### Calculated band gap, volume per atom, density and density of states near the Fermi level of crystals of space group R3m

For 19 crystals of space group R3m I computed the band gap, volume per atom, density and density of states near the Fermi level with AM05 in SIESTA. The table gives the results.

| crystal | band gap (eV) | volume per atom (Å³) | density (g/cm³) | DOS within 0.2 eV of the Fermi level (states/eV per atom) |
|---|---|---|---|---|
| Mg2SeSO2 | 0.0 | 15.5 | 3.4 | 0.255 |
| Be2SeSO2 | 0.0 | 11.9 | 3.8 | 0.175 |
| Ga4SbAs2P3 | 0.0 | 23.6 | 4.5 | 0.226 |
| SiGe2Sn | 0.0 | 25.3 | 4.8 | 0.042 |
| SiGe5C2 | 0.0 | 17.0 | 5.1 | 0.088 |
| SiGe4Sn5 | 0.0 | 29.1 | 5.2 | 0.129 |
| GaInSbAs | 0.0 | 29.2 | 5.4 | 0.055 |
| GaInAsN | 0.0 | 19.3 | 5.9 | 0.092 |
| InB4Sb4As | 0.0 | 20.2 | 5.9 | 0.231 |
| CuBiS2 | 0.0 | 23.2 | 6.0 | 0.448 |
| GeSn5C4 | 0.0 | 18.6 | 6.4 | 0.316 |
| GaAuTeSe | 0.0 | 28.2 | 7.0 | 0.178 |
| SnPbBiAs | 0.0 | 34.4 | 7.4 | 0.384 |
| AgTe3 | 0.0 | 27.5 | 7.4 | 0.572 |
| AuSbAsCl | 0.0 | 23.8 | 7.5 | 0.664 |
| HfCoSi2Ge2 | 0.0 | 15.9 | 7.6 | 0.270 |
| AuSbAsBr | 0.0 | 24.8 | 7.9 | 0.639 |
| Nb3VWC5 | 0.0 | 10.4 | 9.1 | 0.456 |
| Al2Cu2Pt | 0.0 | 13.6 | 9.2 | 0.404 |

Most crystals with a higher density of states near the Fermi level also have a higher density. An exception to this tendency: Mg2SeSO2 has a density of states near the Fermi level of 0.255 states/eV per atom, above the 0.055 states/eV per atom of GaInSbAs, but its density (3.4 g/cm³) is lower than that of GaInSbAs (5.4 g/cm³).

CuBiS2 and Nb3VWC5 have nearly the same density of states near the Fermi level (0.448 states/eV per atom and 0.456 states/eV per atom) but clearly different densities (6.0 g/cm³ and 9.1 g/cm³). Averaged over the 3 crystals that contain sulfur, the density is 4.4 g/cm³, against 6.6 g/cm³ for the rest. The density ranges from 3.4 g/cm³ for Mg2SeSO2 to 9.2 g/cm³ for Al2Cu2Pt.